For 10 crystals of three elements, we calculated the effective hole mass, volume per atom and effective electron mass. The calculations used LDA and were carried out in SIESTA.

| crystal | structure | hole mass (mₑ) | volume per atom (Å³) | electron mass (mₑ) |
|---|---|---|---|---|
| Cd2TeSe | P-4m2 | 0.12 | 30.2 | 0.05 |
| Al3InAs4 | P-43m | 0.21 | 23.8 | 0.15 |
| Al5As3P2 | R3m | 0.28 | 21.6 | 0.31 |
| GaInS2 | P3m1 | 0.29 | 22.9 | 0.14 |
| CdHg3I8 | Pmm2 | 0.44 | 38.0 | 0.18 |
| RbInTe2 | I4/mcm | 0.64 | 33.6 | 0.25 |
| NbCu3S4 | P-43m | 0.72 | 19.4 | 1.21 |
| Si3Ge3N8 | Imm2 | 0.74 | 9.0 | 0.36 |
| SrCN2 | R-3m | 0.77 | 16.4 | 0.55 |
| Mg3CdO4 | Cm | 2.24 | 12.0 | 0.29 |

There is a clear tendency here. The volume per atom is usually smaller when the effective electron mass is larger. Compare RbInTe2 with GaInS2. The effective electron mass is 0.25 mₑ for RbInTe2 and 0.14 mₑ for GaInS2. The volume per atom is 33.6 Å³ for RbInTe2 and 22.9 Å³ for GaInS2. So RbInTe2 has the larger effective electron mass but the larger volume per atom. CdHg3I8 has the largest volume per atom in the table. The smallest belongs to Si3Ge3N8.